### Calculated density of states near the Fermi level, density and lattice parameter a for crystals of space group P4mm that contain platinum

The table below lists the density of states near the Fermi level, density and lattice parameter a of 12 crystals of space group P4mm that contain platinum, all calculated with LDA in VASP. Because LDA tends to make volumes slightly too small, the densities it gives are usually slightly too high.

| crystal | DOS within 0.2 eV of the Fermi level (states/eV per atom) | density (g/cm³) | a (Å) |
|---|---|---|---|
| CuPt | 0.7 | 16.58 | 2.725 |
| NbPtIrRu | 0.7 | 16.30 | 2.723 |
| TaAlCoPt | 0.5 | 14.29 | 2.793 |
| NbCuPtRu | 0.3 | 13.18 | 3.193 |
| NbAlPtRu | 0.7 | 11.89 | 2.883 |
| PdPtIrSi3 | 0.6 | 11.77 | 2.964 |
| Ti2CuPt | 0.6 | 10.32 | 3.134 |
| TiNb2Cu6Pt | 0.8 | 10.29 | 2.719 |
| PdPtRuSi3 | 0.4 | 10.12 | 2.977 |
| NiPtSi2 | 0.2 | 10.08 | 3.253 |
| CoPdPtSi3 | 0.5 | 9.76 | 2.886 |
| Al3NiPtRu | 0.3 | 9.40 | 3.011 |

The lattice parameter a ranges from 2.719 Å for TiNb2Cu6Pt up to 3.253 Å for NiPtSi2. Most of the time, the crystals whose density of states near the Fermi level is higher are the ones whose lattice parameter a is smaller. PdPtIrSi3 and TaAlCoPt depart from this pattern. The density of states near the Fermi level is higher for PdPtIrSi3 (0.6 states/eV per atom) than for TaAlCoPt (0.5 states/eV per atom), yet the lattice parameter a of PdPtIrSi3, at 2.964 Å, is larger than the 2.793 Å found for TaAlCoPt. The same thing happens with Ti2CuPt and PdPtRuSi3. Even though Ti2CuPt has the higher density of states near the Fermi level, at 0.6 states/eV per atom versus 0.4 states/eV per atom, its lattice parameter a is larger: 3.134 Å for Ti2CuPt and 2.977 Å for PdPtRuSi3.